Maximum atomic spin moment and mean nearest-neighbour distance for crystals that contain vanadium

For 9 crystals that contain vanadium, the maximum atomic spin moment and mean nearest-neighbour distance were calculated in VASP 6.6.1 at the PBEsol level and are listed in the table.

```
crystal   structure  max. spin moment of an atom (μB)  mean nearest-neighbour distance (Å)
HfV3O8         C222                              1.08                                 1.91
TaVSe5         P2/m                              0.74                                 2.43
VCuTeO       P4/nmm                              2.00                                 2.31
Nb3VSe6      P6_322                              1.82                                 2.52
Hf2NbVO8       C222                              1.74                                 1.99
Ti2VWO8        C222                              1.65                                 1.92
VTlAgF6       F-43m                              0.97                                 2.04
TaVSe5       Pmc2_1                              1.04                                 2.40
VGaO3           R32                              1.83                                 1.95
```

In this set, the mean nearest-neighbour distance does not follow the maximum atomic spin moment in any clear way.